Crystals of space group P4/nmm: formation energy and elastic constant C13

For this report I calculated the formation energy and elastic constant C13 of 10 crystals of space group P4/nmm, using PBEsol in the unnamed plane-wave code, and the results are gathered in the table below.

\begin{tabular}{lrr}
\hline
crystal & formation energy (eV/atom) & C13 (GPa) \\
\hline
HfTiN2 & -1.8696 & 105.85 \\
TiNbN2 & -1.5436 & 136.34 \\
ZrVN & -1.3299 & 124.69 \\
TiV2N & -0.9896 & 148.85 \\
LaAgSb2 & -0.7753 & 53.21 \\
ThAl2Au2 & -0.7316 & 109.31 \\
ZrNiGe2 & -0.6633 & 100.20 \\
YTiSn & -0.5900 & 50.20 \\
ZrTiGe & -0.5074 & 72.06 \\
BaGa2 & -0.4903 & 19.87 \\
\hline
\end{tabular}

The formation energy is highest for BaGa2, at -0.4903 eV/atom, and lowest for HfTiN2, at -1.8696 eV/atom. The data suggest that the formation energy tends to decrease as the elastic constant C13 increases, even if not every crystal follows this. TiV2N goes against this. Its elastic constant C13 is higher than that of HfTiN2 (148.85 GPa against 105.85 GPa), yet its formation energy is higher (-0.9896 eV/atom against -1.8696 eV/atom). The mean formation energy is -1.4332 eV/atom for the 4 crystals that contain nitrogen and -0.6263 eV/atom for all the others.